### Calculated densities of states near the Fermi level of crystals of space group Imm2

Using SIESTA with vdW-DF-C09, we computed the densities of states near the Fermi level for a set of 9 crystals of space group Imm2, listed in the table that follows. Before these calculations, all structures had been relaxed with r2SCAN. The mean atomic mass listed for each crystal is fixed by its formula and is not an outcome of the calculations.

```
crystal      mean atomic mass (u)  DOS within 0.2 eV of the Fermi level (states/eV per atom)
KRu2BiO6                     54.6                                                       0.61
SrCaRu2O6                    42.6                                                       0.59
VWN2                         65.7                                                       0.50
BiP3Te4Se2                   97.0                                                       0.50
TaSi4Ge4C                    59.6                                                       0.40
ZrHfTaNb2N5                  70.7                                                       0.37
ZrSi4Ge4C                    50.6                                                       0.29
Si4Ge4PbC                    62.2                                                       0.14
Si4Ge4SnC                    53.4                                                       0.10
```

Across this set, knowing the mean atomic mass of a crystal says little about its density of states near the Fermi level.